Table of minimum direct gaps for crystals that contain tungsten

For this report I calculated the minimum direct gaps of 11 crystals that contain tungsten with HSEsol, using VASP, and the results are collected in the table. Before these calculations, I had relaxed the crystal structures with rev-vdW-DF2. I added the mean atomic mass for comparison. It is taken from the formula and is not an output of the calculations.

```
crystal,mean atomic mass (u),minimum direct gap (eV)
W3MoTe4Se4 (P3m1),123,0.9
W2Te2SeS (P3m1),122,0.6
WMo3Te6Se2 (P3m1),116,1.1
WSeS (P6_3mc),98,2.1
W4Te7Se (P3m1),142,1.0
WMo3Te4Se4 (Pm),108,1.4
WMo3O12 (Pm),41,3.5
WMo3Te5Se3 (P3m1),112,1.2
WMoSe4 (P-6m2),99,1.7
WTe2 (P6_3/mmc),146,1.5
W3MoTe2Se6 (Pm),115,1.4
```

- The minimum direct gap and the mean atomic mass mostly move in opposite directions: when the minimum direct gap is larger, the mean atomic mass is usually lower.
- An example that breaks the pattern is WTe2 compared with WMo3Te6Se2. Its minimum direct gap (1.5 eV) is larger than that of WMo3Te6Se2 (1.1 eV), and still its mean atomic mass (146 u) is higher than the 116 u of WMo3Te6Se2.
- W4Te7Se and W2Te2SeS also do not follow the pattern. With 1.0 eV, W4Te7Se has the larger minimum direct gap of the two (W2Te2SeS has 0.6 eV), but its mean atomic mass is higher: 142 u for W4Te7Se and 122 u for W2Te2SeS.
- Of all the crystals in the table, WMo3O12 has the largest minimum direct gap (3.5 eV) and W2Te2SeS the smallest (0.6 eV).